Consider the following 9 crystals that contain oxygen. Their band gaps were calculated using SIESTA at the vdW-DF-cx level, and the results are given in the table. The crystal structures had been relaxed beforehand with PBEsol. The mean atomic mass is simply worked out from the formula, and so stands apart from the calculated values.

```
crystal,structure,mean atomic mass (u),band gap (eV)
HfSiO4,F-43m,45.1,4.976
Ba2SiO4,Pnma,52.4,4.954
ZnSiO3,R32,28.3,3.341
Ba2SrTi3O9,Pm,43.3,2.047
Ta2O5,Pmmn,63.1,2.039
BaCa2Sn3O9,P4/mmm,47.8,1.079
Cr2O3,R-3c,30.4,0.611
Sr2IrO4,I4/mmm,61.6,0.000
Li2Mn3FeO8,R3m,25.9,0.000
```

Taking the 3 crystals that contain silicon on their own, we find a mean band gap of 4.424 eV. For the remainder the mean is 0.963 eV. The band gap does not follow the mean atomic mass in any obvious way here.